**Crystals of space group P3m1 and their longitudinal speed of sound, Young's modulus and minimum optical phonon frequency**

The longitudinal speed of sound, Young's modulus and minimum optical phonon frequency of 15 crystals of space group P3m1 are given below. Each value is a calculated result. The calculations used PET-MAD-S 1.6 in UPET.

```
crystal     longitudinal speed of sound (km/s)  Young's modulus (GPa)  min. optical phonon at Γ (cm⁻¹)
TiSi2C3                                 10.012                    290                            92.70
Al5GaP2N4                                8.559                    192                            71.67
Nb2VCN2                                  8.419                    468                           157.15
V2WCN2                                   7.944                    557                           167.87
AlGa5As2N4                               6.014                    152                            46.80
SiPbC2                                   5.919                    224                            53.07
LaAlInN3                                 5.727                    135                            79.87
Ta3MoC2                                  5.353                    286                            49.87
In6SbAs3P2                               4.119                     67                            27.36
MgCd3Se2S2                               4.069                     46                            30.62
GaIn2Sb2N                                3.801                     58                            36.47
AlInBiAs                                 3.723                     61                            38.96
CuAuSnSb                                 3.526                     78                            70.56
K2Pb2SbP                                 2.946                     38                            35.26
CdHg2Te2S                                2.921                     33                            15.79
```

The highest Young's modulus belongs to V2WCN2, with 557 GPa. The lowest belongs to CdHg2Te2S, with 33 GPa. Crystals with a higher minimum optical phonon frequency mostly have a higher Young's modulus as well. This is a tendency, not a strict rule. Compare LaAlInN3 with Ta3MoC2. The minimum optical phonon frequency is higher for LaAlInN3, at 79.87 cm⁻¹ against 49.87 cm⁻¹. The Young's modulus of LaAlInN3, 135 GPa, is nevertheless lower than that of Ta3MoC2, 286 GPa. The 5 crystals that contain carbon have a mean Young's modulus of 365 GPa. The remaining crystals average 86 GPa.